**Crystals that contain rhodium: minimum optical phonon frequency, Debye temperature and formation energy**

Using UPET with PET-OMat-S, the minimum optical phonon frequency, Debye temperature and formation energy were calculated for 12 crystals that contain rhodium. The table shows the results.

```
crystal      structure  min. optical phonon at Γ (cm⁻¹)  elastic Debye temperature (K)  formation energy (eV/atom)
CoRhRu2          P-6m2                              119                         468.55                      0.0950
NiPd2Rh           Pmm2                               99                         337.14                      0.0585
Au3Pd2Pt2Rh       P2/m                               48                         217.45                      0.0041
Ni5RhMo2          Amm2                              118                         432.90                     −0.0686
MnRhBiAs          P3m1                              118                         202.86                     −0.0920
NbCo2Rh         P4/mmm                              154                         497.69                     −0.2570
AlRhRuMo          P4mm                              132                         466.73                     −0.4707
NbAlRhRu          P4mm                              125                         384.61                     −0.6078
LaRhSn3           I4mm                               63                         187.46                     −0.6560
TaAlRhRu          P4mm                              118                         339.29                     −0.6711
Al3NiPtRh         P4mm                               75                         352.29                     −0.8795
Al4RhIr3         Im-3m                              122                         402.75                     −0.9887
```

The Debye temperature ranges from 187.46 K for LaRhSn3 to 497.69 K for NbCo2Rh. In most cases, a crystal with a higher Debye temperature also has a higher minimum optical phonon frequency. The tendency does not hold for Al3NiPtRh and MnRhBiAs: Al3NiPtRh has the higher Debye temperature, 352.29 K against 202.86 K, but a lower minimum optical phonon frequency, 75 cm⁻¹ against 118 cm⁻¹. Compare CoRhRu2 and NbAlRhRu as well. The Debye temperature of CoRhRu2 (468.55 K) is higher than that of NbAlRhRu (384.61 K), while the minimum optical phonon frequency of CoRhRu2 is lower, with 119 cm⁻¹ against 125 cm⁻¹.